Logged here are 7 crystals of space group P3m1 that contain phosphorus with their band gap, density and lattice parameter a, computed at the AM05 level using Quantum ESPRESSO 7.5.

```
crystal  band gap (eV)  density (g/cm³)   a (Å)
InBPN            0.000            5.193  3.3338
Al2PN            0.000            2.741  3.4622
Ga2PN            0.000            4.922  3.5068
GaInBP3          0.187            4.222  3.7343
In2PN            0.000            5.652  3.8229
Al2InP3          1.251            3.266  3.9716
Ca2PI            1.996            3.066  4.3185
```

For lattice parameter a, the extremes are Ca2PI at 4.3185 Å and InBPN at 3.3338 Å, the former being the largest and the latter the smallest in the set. Where the band gap is larger, the lattice parameter a is mostly larger as well, though not in every case. GaInBP3 goes against this: its band gap is larger than that of In2PN (0.187 eV against 0.000 eV), yet its lattice parameter a is smaller (3.7343 Å against 3.8229 Å). Of the crystals listed, 4 contain nitrogen. Their mean lattice parameter a is 3.5314 Å, whilst the others come to 4.0081 Å.